A look at work function, surface energy and density of states near the Fermi level in films with (100) faces

For 10 films with (100) faces, we calculated the work function, surface energy and density of states near the Fermi level. The calculations used PBEsol and were carried out in VASP 6.6.1.

```
crystal,crystal structure,film,work function (eV),surface energy (J/m²),DOS within 0.2 eV of the Fermi level (states/eV per atom)
RhO2(100),rutile,8.9 Å,6.36,1.81,0.864
PdPtSi2(100),Pmn2_1,3.5 Å,4.91,1.43,0.640
NiGe(100),Pnma,10.6 Å,4.68,2.02,0.449
Ti2Ni2SiGe(100),Pmn2_1,5.5 Å,4.58,2.63,1.251
Si2GeC(100),P-4m2,12.2 Å,4.38,0.65,0.132
NbAl3(100),I4/mmm,7.7 Å,4.37,2.21,0.586
ReMo4(100),C2/m,12.7 Å,4.16,3.31,0.835
CeNi2B2C(100),I4/mmm,3.6 Å,4.14,2.24,1.528
LaCo2B2(100),I4/mmm,7.1 Å,3.90,2.43,0.729
CaSb2(100),Cmcm,9.1 Å,3.66,0.76,0.452
```

At the top of the work function scale sits RhO2(100), with 6.36 eV. At the bottom sits CaSb2(100), with 3.66 eV. In this table, the surface energy and the work function show no clear relation.